The table lists the ionisation energy, minimum direct gap and electron affinity of 15 films with (10-10) faces. All values were calculated with HSE06@PBE in GPAW 26.7.0. The input structures had been relaxed with r2SCAN first.

| crystal | crystal structure | film | ionisation energy (eV) | minimum direct gap (eV) | electron affinity (eV) |
|---|---|---|---|---|---|
| SiSn(10-10) | wurtzite | 7.3 Å, H-capped | 4.89 | 1.56 | 3.4 |
| SiGe(10-10) | P6_3mc | 6.8 Å, H-capped | 4.89 | 1.70 | 3.2 |
| NaLaTe2(10-10) | R-3m | 4.0 Å | 4.78 | 1.90 | 3.1 |
| ZnS(10-10) | P6_3mc | 10.9 Å | 5.87 | 2.10 | 3.8 |
| GaP(10-10) | wurtzite | 10.0 Å | 5.67 | 2.25 | 3.6 |
| BP(10-10) | wurtzite | 8.3 Å | 5.56 | 2.62 | 4.1 |
| GaAs(10-10) | wurtzite | 3.4 Å | 5.72 | 2.64 | 3.3 |
| ZnO(10-10) | wurtzite | 5.6 Å | 7.31 | 2.98 | 4.3 |
| MgTe(10-10) | wurtzite | 11.9 Å | 6.27 | 3.24 | 3.0 |
| AlAs(10-10) | wurtzite | 3.5 Å | 6.12 | 3.29 | 2.8 |
| YAuO2(10-10) | P6_3/mmc | 12.2 Å | 5.98 | 3.42 | 2.6 |
| AlN(10-10) | wurtzite | 8.1 Å | 6.52 | 3.92 | 2.7 |
| MgS(10-10) | P6_3mc | 6.9 Å | 7.36 | 3.93 | 3.5 |
| CsCdBr3(10-10) | P6_3/mmc | 13.2 Å | 6.53 | 4.17 | 2.4 |
| SiC(10-10) | P6_3mc | 5.4 Å, H-capped | 5.72 | 4.22 | 1.5 |

The minimum direct gap is largest for SiC(10-10) and smallest for SiSn(10-10). The two values are 4.22 eV and 1.56 eV. In most cases, where the ionisation energy is higher, the minimum direct gap is larger. Not all pairs follow the trend. ZnO(10-10) has a higher ionisation energy than SiC(10-10) (7.31 eV vs. 5.72 eV). Its minimum direct gap is smaller, though: 2.98 eV vs. 4.22 eV. GaP(10-10) and SiC(10-10) have nearly the same ionisation energy, 5.67 eV and 5.72 eV. Their minimum direct gap differs clearly: 2.25 eV against 4.22 eV.